# Calculated mean nearest-neighbour distance and minimum optical phonon frequency for crystals of space group R32

Listed below are 7 crystals of space group R32 together with their mean nearest-neighbour distance and minimum optical phonon frequency, as obtained from calculations with rigid-ion Morse in LAMMPS.

| crystal | mean nearest-neighbour distance (Å) | min. optical phonon at Γ (cm⁻¹) |
|---|---|---|
| CrFeO3 | 1.93 | 223 |
| MgSnO3 | 2.03 | 182 |
| SrGeO3 | 2.02 | 49 |
| MgAl2SnO6 | 1.91 | -191 |
| BaTiAl2O6 | 1.89 | -203 |
| SrTiAl2O6 | 1.88 | -209 |
| CaTiAl2O6 | 1.87 | -219 |

Of all crystals listed, CrFeO3 shows the highest minimum optical phonon frequency (223 cm⁻¹). At the other end of the range stands CaTiAl2O6, with -219 cm⁻¹. As a rule, though not without exceptions, a higher minimum optical phonon frequency is accompanied by a larger mean nearest-neighbour distance. The trend does not hold for all pairs. The minimum optical phonon frequency of CrFeO3 is higher than that of MgSnO3 (223 cm⁻¹ against 182 cm⁻¹), but its mean nearest-neighbour distance is smaller (1.93 Å against 2.03 Å). Along the series CaTiAl2O6 -219 cm⁻¹, SrTiAl2O6 -209 cm⁻¹, BaTiAl2O6 -203 cm⁻¹, in which a single element is replaced by the next one down its group, the minimum optical phonon frequency rises at each step.

It should be understood that the negative values in the phonon table stand for imaginary frequencies, and that these indicate an instability of the structure in this form.